# Effective hole mass and band gap in crystals that contain boron

Here we collect the effective hole mass and band gap of 6 crystals that contain boron. The values come from calculations with r2SCAN, run in GPAW.

```
crystal,structure,hole mass (mₑ),band gap (eV)
GaB2P3,P3m1,0.281,0.32
AlBAs2,P-4m2,0.232,0.96
InBN2,R3m,0.365,1.17
Y2AlBN4,Cm,1.849,2.17
Ta2NbTl3B2O12,Amm2,1.040,2.34
GaBN2,P3m1,0.669,3.64
```

In most cases, a larger effective hole mass comes with a larger band gap. An exception is Y2AlBN4. Its effective hole mass of 1.849 mₑ is larger than the 0.669 mₑ of GaBN2. Its band gap of 2.17 eV is smaller than the 3.64 eV of GaBN2.

Crystals that contain nitrogen number 3. On average their band gap is 2.33 eV, against 1.21 eV for the others. Of all crystals here, GaBN2 has the largest band gap, with 3.64 eV. At the other end is GaB2P3, with 0.32 eV.